# Calculated mean nearest-neighbour distance, formation energy and density for crystals that contain lutetium

Unnamed-code calculations at the r2SCAN level provide the mean nearest-neighbour distance, formation energy and density listed here for 11 crystals that contain lutetium.

| crystal | mean nearest-neighbour distance (Å) | formation energy (eV/atom) | density (g/cm³) |
|---|---|---|---|
| Lu2Si3N4O3 (P-42_1m) | 1.7798 | -2.2864 | 6.519 |
| Lu2NiO4 (I4/mmm) | 1.9977 | -2.8001 | 9.793 |
| LuZr2AlO7 (Imma) | 2.0634 | -3.2403 | 6.241 |
| LuBiO4 (I4_1/a) | 2.0736 | -2.1771 | 9.753 |
| LuScZr2O7 (Imma) | 2.1076 | -3.6283 | 6.247 |
| La2LuScO6 (P3m1) | 2.2340 | -3.6405 | 6.926 |
| LuTaS2 (P-6m2) | 2.5341 | -1.1459 | 8.342 |
| Lu2Zn17 (R-3m) | 2.5770 | -0.2350 | 8.432 |
| ThLuAl6 (P-6m2) | 2.8250 | -0.4154 | 5.901 |
| Na2LiLu3Rh3Sb3 (Imm2) | 2.8466 | -0.7277 | 9.400 |
| LuAl3 (Cu3Au type) | 2.9404 | -0.4593 | 5.910 |

With -0.2350 eV/atom, Lu2Zn17 has the highest formation energy listed, while La2LuScO6 has the lowest at -3.6405 eV/atom. The table shows a tendency for a larger mean nearest-neighbour distance to go along with a higher formation energy. Against the tendency, La2LuScO6 has a larger mean nearest-neighbour distance than Lu2Si3N4O3 (2.2340 Å against 1.7798 Å) and still a formation energy that is lower, -3.6405 eV/atom against -2.2864 eV/atom.